Listed here are 13 crystals that contain scandium together with their volume per atom, band gap and basal-plane phonon-limited hole mobility at 300 K, which were obtained from PBEsol calculations in Quantum ESPRESSO. Mobilities combine HSE06 bands (VASP) with GGA electron–phonon couplings (Quantum ESPRESSO).

| crystal | volume per atom (Å³) | band gap (eV) | basal-plane phonon-limited hole mobility at 300 K (cm²/(V s)) |
|---|---|---|---|
| ScAl2GaN4 (R3m) | 9.3 | 1.321 | 36.1 |
| ScAl2InN4 (R3m) | 10.1 | 1.542 | 41.9 |
| Sc2AlN3 (I4/mmm) | 10.3 | 0.169 | 298.9 |
| Sc3AlN4 (I4/mmm) | 10.5 | 0.269 | 224.3 |
| Sc2GaN3 (I4/mmm) | 10.7 | 0.340 | 200.3 |
| ScGaInN3 (P3m1) | 11.0 | 1.564 | 69.4 |
| ScAlIn2N4 (R3m) | 11.1 | 1.546 | 42.8 |
| ScGaIn2N4 (R-3m) | 11.4 | 1.155 | 60.4 |
| ScAl2N3 (P3m1) | 11.7 | 2.864 | 10.4 |
| ScIn2N3 (P-3m1) | 12.0 | 1.216 | 149.2 |
| YScIn2N4 (R3m) | 12.6 | 1.038 | 133.3 |
| Sc2InN3 (I-4m2) | 14.6 | 1.881 | 68.5 |
| YScN2 (R3m) | 16.0 | 2.144 | 13.0 |

There is a general tendency for the basal-plane phonon-limited hole mobility at 300 K to be lower where the band gap is larger. Compared with ScAl2GaN4, Sc2InN3 has a larger band gap (1.881 eV vs. 1.321 eV) and still a higher basal-plane phonon-limited hole mobility at 300 K (68.5 cm²/(V s) vs. 36.1 cm²/(V s)), contrary to the trend. The tendency is also broken by ScGaInN3 and ScAl2InN4, since ScGaInN3, despite its larger band gap (1.564 eV, compared with 1.542 eV for ScAl2InN4), has a basal-plane phonon-limited hole mobility at 300 K of 69.4 cm²/(V s), which is higher than the 41.9 cm²/(V s) of ScAl2InN4. Of all entries, ScAl2N3 has the lowest basal-plane phonon-limited hole mobility at 300 K at 10.4 cm²/(V s), whereas Sc2AlN3 reaches 298.9 cm²/(V s), the highest basal-plane phonon-limited hole mobility at 300 K listed. The band gaps reported here were obtained with PBEsol, which usually gives smaller values than are measured. Calculations of this kind do not show whether all of these crystals can be made, and some of them exist only on paper.